**Calculated lattice parameter a and density for crystals with the zinc-blende structure**

The table below lists 7 crystals with the zinc-blende structure with their lattice parameter a and density. All of these values come from PBE calculations run in VASP 6.6.1.

| crystal | a (Å) | density (g/cm³) |
|---|---|---|
| BaTl | 7.931 | 4.5 |
| BaTe | 7.857 | 3.6 |
| SrCl | 6.879 | 2.5 |
| HfW | 6.141 | 10.4 |
| AlHg | 6.132 | 6.6 |
| SbC | 5.278 | 6.0 |
| TiB | 4.951 | 3.2 |

The lattice parameter a spans from 4.951 Å for TiB up to 7.931 Å for BaTl. Sorting by lattice parameter a tells you little about the density. The two don't follow each other in any obvious way in this set. Take HfW and AlHg, with lattice parameter a values of 6.141 Å and 6.132 Å. Those are nearly the same, but the density comes out as 10.4 g/cm³ for HfW and 6.6 g/cm³ for AlHg.

One thing to remember about PBE is that its volumes are usually slightly too large and its densities slightly too low.